The table below gives the calculated density of states near the Fermi level and mean nearest-neighbour distance of 18 single layers, obtained with PBE in VASP.

```
crystal      DOS within 0.2 eV of the Fermi level (states/eV per atom)  mean nearest-neighbour distance (Å)
NbTeSe                                                           1.034                               2.6796
Nb2TeSe3                                                         0.870                               2.6409
FeCl2                                                            0.846                               2.4687
Fe2GePbI2                                                        0.814                               2.6702
TaNbS4                                                           0.756                               2.4754
TiWTe2S2                                                         0.681                               2.5221
HfNbTe2Se2                                                       0.537                               2.7004
NbGaTe2Se2                                                       0.481                               2.6242
TaSnSe4                                                          0.446                               2.6338
VWTeSe3                                                          0.438                               2.5557
NbVWS6                                                           0.421                               2.3939
HfTaSe2S2                                                        0.352                               2.5394
YCBr                                                             0.282                               2.1837
Re2Se3S                                                          0.267                               2.4590
Re2TeSeS2                                                        0.247                               2.4668
Hf2TiTe3Se3                                                      0.246                               2.6966
YTe3                                                             0.242                               3.1380
TiSnSe4                                                          0.223                               2.6155
```

The largest mean nearest-neighbour distance belongs to YTe3 (3.1380 Å), the smallest mean nearest-neighbour distance to YCBr (2.1837 Å). Knowing the density of states near the Fermi level of a crystal here says little about its mean nearest-neighbour distance.